**Computed volume per atom and minimum optical phonon frequency of crystals of space group P3m1**

Below are the volume per atom and minimum optical phonon frequency of 16 crystals of space group P3m1. All values come from SevenNet-l3i5 calculations run in SevenNet.

| crystal | volume per atom (Å³) | min. optical phonon at Γ (cm⁻¹) |
|---|---|---|
| GaIn2As2P | 26.63 | 53 |
| ZrHfWN3 | 11.47 | 83 |
| Cd2SeS | 28.06 | 39 |
| CsRbGeF6 | 18.90 | 55 |
| LuScBi2O6 | 13.92 | 44 |
| MgZnHgSe3 | 21.66 | -65 |
| Nb3Al2W3C4 | 13.17 | -81 |
| RbAgGeF6 | 17.08 | -76 |
| Mg3Zn2CdO6 | 13.04 | 46 |
| YScTi2O6 | 11.23 | 75 |
| Zr3AlMo2N6 | 11.16 | 12 |
| Ge7Sn | 25.15 | 39 |
| Ce2LuYO6 | 14.45 | 58 |
| Pt7Si2Ge2 | 16.62 | -49 |
| VW3CN3 | 10.11 | -26 |
| Al2PN | 14.69 | 143 |

In this set, the minimum optical phonon frequency does not follow the volume per atom in any clear way. In the phonon frequency table, a negative value stands for an imaginary frequency, which indicates that the structure is unstable as given.